## Crystals with the zinc-blende structure: density and lattice parameter a

Below are the density and lattice parameter a of 11 crystals with the zinc-blende structure. The values are results of rev-vdW-DF2 calculations carried out with Quantum ESPRESSO. The mean atomic mass depends only on the formula and is therefore not a calculated result.

| crystal | density (g/cm³) | mean atomic mass (u) | a (Å) |
|---|---|---|---|
| SiC | 3.2 | 20.05 | 4.38 |
| BeSe | 4.2 | 43.99 | 5.16 |
| GeS | 3.1 | 52.34 | 6.06 |
| YCl | 3.5 | 62.18 | 6.17 |
| SnO | 5.5 | 67.35 | 5.45 |
| GeSe | 4.0 | 75.80 | 6.30 |
| GaTe | 4.6 | 98.66 | 6.57 |
| GeTe | 4.4 | 100.11 | 6.70 |
| PbSe | 5.9 | 143.09 | 6.84 |
| HgI | 5.8 | 163.75 | 7.21 |
| TlI | 4.6 | 165.64 | 7.82 |

Of all crystals in the table, TlI has the largest lattice parameter a, at 7.82 Å. SiC has the smallest, at 4.38 Å. There is a tendency for the lattice parameter a to be larger in crystals whose mean atomic mass is higher.

This does not hold for SnO and GeS: SnO has the higher mean atomic mass of the two, 67.35 u compared with 52.34 u, while its lattice parameter a of 5.45 Å is smaller than the 6.06 Å of GeS. For GeS 6.06 Å, GeSe 6.30 Å, GeTe 6.70 Å, where only one element changes down its group, the lattice parameter a becomes larger at every step.